**Density of states near the Fermi level and density of crystals that contain titanium**

The following table gives calculated density of states near the Fermi level and density for 9 crystals that contain titanium. The calculations used PBEsol and were carried out with the unnamed code.

```
crystal     structure  DOS within 0.2 eV of the Fermi level (states/eV per atom)  density (g/cm³)
Ti3Au           Pm-3n                                                        1.0              8.8
TiMo           P4/nmm                                                        1.4              7.6
TiTaMo2Si4       Pmm2                                                        0.4              7.5
TiNb2CN2         Amm2                                                        0.7              7.2
TiVAs          P4/nmm                                                        0.6              6.3
TiN         NiAs type                                                        0.4              5.3
Ti3MoSi4         Pmm2                                                        0.5              5.0
TiN          P6_3/mmc                                                        0.5              4.7
TiSi             Pnma                                                        0.3              4.3
```

- Crystals with a higher density tend to have a higher density of states near the Fermi level as well, although the relation is not strict.
- The tendency does not hold for TiTaMo2Si4 and TiVAs. Although the density of TiTaMo2Si4 is higher (7.5 g/cm³ compared with 6.3 g/cm³), its density of states near the Fermi level, 0.4 states/eV per atom, is lower than that of TiVAs, 0.6 states/eV per atom.
- TiN (NiAs type) and TiN (P6_3/mmc) also do not follow the tendency. The density of TiN (NiAs type) is 5.3 g/cm³ and that of TiN (P6_3/mmc) is 4.7 g/cm³, so TiN (NiAs type) has the higher density. Its density of states near the Fermi level, however, is 0.4 states/eV per atom, which is lower than the 0.5 states/eV per atom of TiN (P6_3/mmc).
- Although their density is almost equal, 7.6 g/cm³ for TiMo and 7.5 g/cm³ for TiTaMo2Si4, the density of states near the Fermi level differs markedly: 1.4 states/eV per atom against 0.4 states/eV per atom.